Crystals with the rock-salt structure: density and mean nearest-neighbour distance

The following 10 crystals with the rock-salt structure were calculated with TPSS in VASP, and the table gives their density and mean nearest-neighbour distance. The mean atomic mass is not a calculated quantity. It follows directly from the chemical formula.

<table>
<tr><th>crystal</th><th>mean atomic mass (u)</th><th>density (g/cm³)</th><th>mean nearest-neighbour distance (Å)</th></tr>
<tr><td>InAs</td><td>94.9</td><td>6.758</td><td>2.86</td></tr>
<tr><td>AlN</td><td>20.5</td><td>4.064</td><td>2.03</td></tr>
<tr><td>NaI</td><td>74.9</td><td>3.611</td><td>3.25</td></tr>
<tr><td>HfN</td><td>96.2</td><td>13.785</td><td>2.26</td></tr>
<tr><td>LiI</td><td>66.9</td><td>4.275</td><td>2.96</td></tr>
<tr><td>NaBr</td><td>51.4</td><td>3.147</td><td>3.01</td></tr>
<tr><td>ErAs</td><td>121.1</td><td>8.353</td><td>2.89</td></tr>
<tr><td>GeSe</td><td>75.8</td><td>5.772</td><td>2.79</td></tr>
<tr><td>InSb</td><td>118.3</td><td>6.920</td><td>3.05</td></tr>
<tr><td>NaCl</td><td>29.2</td><td>2.115</td><td>2.84</td></tr>
</table>

Of the crystals listed, NaI has the largest mean nearest-neighbour distance, at 3.25 Å, and AlN the smallest, at 2.03 Å. In these data the mean nearest-neighbour distance is not a useful indicator of the mean atomic mass. NaBr and InSb have nearly the same mean nearest-neighbour distance (3.01 Å and 3.05 Å) but clearly different mean atomic masses (51.4 u and 118.3 u). The mean nearest-neighbour distance increases steadily along the series NaCl 2.84 Å, NaBr 3.01 Å, NaI 3.25 Å.